Crystals that contain gallium: band gap and effective electron mass

r2SCAN calculations in the unnamed plane-wave code supplied the band gap and effective electron mass of the 9 crystals that contain gallium in the following table. Mean atomic masses were obtained from the formulae rather than computed.

| crystal | structure | band gap (eV) | electron mass (mₑ) | mean atomic mass (u) |
|---|---|---|---|---|
| Sc3AlGa2N6 | Cm | 2.6 | 0.349 | 32.11 |
| AlGa5N6 | P3m1 | 2.6 | 0.209 | 38.30 |
| ScGa2BN4 | P3m1 | 2.5 | 0.780 | 31.41 |
| AlGaS5 | I-4 | 2.3 | 0.682 | 36.71 |
| GaAg2BSe2S2 | C2 | 1.7 | 0.174 | 64.79 |
| Al3Ga2In3As2P6 | P1 | 1.5 | 0.198 | 56.28 |
| AlGa3Cd4As4S4 | R3m | 1.2 | 0.092 | 69.61 |
| GaCuS2 | R-3m | 0.8 | 0.309 | 49.35 |
| GaIn4As2P3 | I-4m2 | 0.7 | 0.052 | 77.18 |

For the 3 crystals that contain nitrogen, the mean band gap comes to 2.6 eV. The remaining crystals average 1.4 eV. The mean atomic mass and the band gap broadly run against each other: crystals whose mean atomic mass is higher mostly have a smaller band gap. A departure from this is found for GaAg2BSe2S2 and GaCuS2. Although the mean atomic mass of GaAg2BSe2S2 is higher (64.79 u versus 49.35 u), its band gap is larger (1.7 eV versus 0.8 eV).